## Crystals of two elements: densities

We run SIESTA 5.4.2 with PBE on 6 crystals of two elements and report their calculated densities in the table. The mean atomic mass does not come from the calculations but follows from the formula.

```
crystal	mean atomic mass (u)	density (g/cm³)
NaTl (I4_1/amd)	113.7	6.597
RhS2 (Pnnm)	55.7	5.527
LuPd3 (Cu3Au type)	123.6	12.027
Ta2N (P-31m)	125.3	15.422
TaV (CsCl type)	115.9	12.037
Ta4N (Pm-3m)	147.6	15.464
```

A higher density tends to go with a higher mean atomic mass in this set. One exception involves TaV and LuPd3. The density of TaV is higher (12.037 g/cm³ against 12.027 g/cm³), but its mean atomic mass is lower (115.9 u against 123.6 u).

The mean density reaches 14.308 g/cm³ among the 3 crystals that contain tantalum and 8.050 g/cm³ among the rest. Ta4N shows the highest density in the table (15.464 g/cm³), while RhS2 shows the lowest (5.527 g/cm³).